## Calculated band gaps of crystals of space group P4_2/mnm

For 10 crystals of space group P4_2/mnm, the band gaps were calculated with HSE06@PBE, using GPAW 26.7.0. The results are gathered in the table below. The crystal structures were relaxed beforehand with PBE, a different method from the one used for these values. The mean atomic mass follows from the formula alone, so it is not among the calculated results.

```
crystal,mean atomic mass (u),band gap (eV)
SiO2,20,7.159
SrLi4B2O6,18,5.832
HfO2,70,5.675
ZrO2,41,5.525
MgO,20,4.935
MgNb2O6,34,4.057
GeO2,35,2.962
SnO2,50,2.379
ZnSe,72,2.225
In3Ru,111,0.593
```

- Among the crystals in the table, SiO2 has the largest band gap (7.159 eV), and In3Ru has the smallest band gap (0.593 eV).
- If we compare the band gap with the mean atomic mass, we see a general tendency for a larger band gap to come with a lower mean atomic mass.
- An exception is HfO2. Its band gap (5.675 eV) is larger than that of MgNb2O6 (4.057 eV), while its mean atomic mass (70 u) is higher than that of MgNb2O6 (34 u).
- The series SiO2 7.159 eV, GeO2 2.962 eV, SnO2 2.379 eV differs in a single element, taken further down the same group each time. Along it the band gap drops at every step.